# Computed band gap, effective electron mass and volume per atom for a set of crystals of space group P4/mmm

Here we look at 7 crystals of space group P4/mmm. For each of them the table gives the band gap, effective electron mass and volume per atom, calculated with r2SCAN in VASP.

```
crystal      band gap (eV)  electron mass (mₑ)  volume per atom (Å³)
Mg2ScNbO6             1.72                0.34                12.520
YMg2TaO6              1.03                0.30                13.879
Ba4CaSn5O15           1.62                0.21                13.914
Sr2LiAuO4             1.67                1.09                13.969
NaSr2AuO4             1.84                0.67                14.806
CsN3                  4.23                0.71                22.797
CsRbH2                2.49                0.49                30.086
```

Crystals with a larger band gap tend to have a larger volume per atom as well. An exception is Mg2ScNbO6. Its band gap (1.72 eV) is larger than that of Ba4CaSn5O15 (1.62 eV), while its volume per atom (12.520 Å³) is smaller than that of Ba4CaSn5O15 (13.914 Å³). The band gap ranges from 1.03 eV for YMg2TaO6 to 4.23 eV for CsN3.